**Single layers compared by effective hole mass and band gap**

Listed here are 9 single layers with their effective hole mass and band gap, all calculated at the r2SCAN+rVV10 level using VASP 6.6.1. Relaxation of the structures had been done with PBE+D3(BJ) ahead of these runs.

```
crystal   hole mass (mₑ)  band gap (eV)
Mg4H2O5            0.784            3.3
CdI2               0.751            2.9
GaInS2             3.372            2.4
WS2                0.407            2.1
AuI                0.410            1.9
Al2TeSe            0.233            1.9
Sn3Se4S2           0.426            1.1
Sn2Se3S            0.405            1.1
PtSnSe3S           0.404            1.0
```

Of these crystals, GaInS2 has the largest effective hole mass, at 3.372 mₑ, whilst Al2TeSe has the smallest effective hole mass, at 0.233 mₑ. The band gap generally follows the effective hole mass: where one is larger, the other is usually larger. Compare Sn3Se4S2 and WS2: 0.426 mₑ against 0.407 mₑ for the effective hole mass, but 1.1 eV against 2.1 eV for the band gap, so the band gap of Sn3Se4S2 is smaller despite its larger effective hole mass. WS2 and Sn2Se3S are close in effective hole mass, 0.407 mₑ against 0.405 mₑ, but not in band gap, 2.1 eV against 1.1 eV.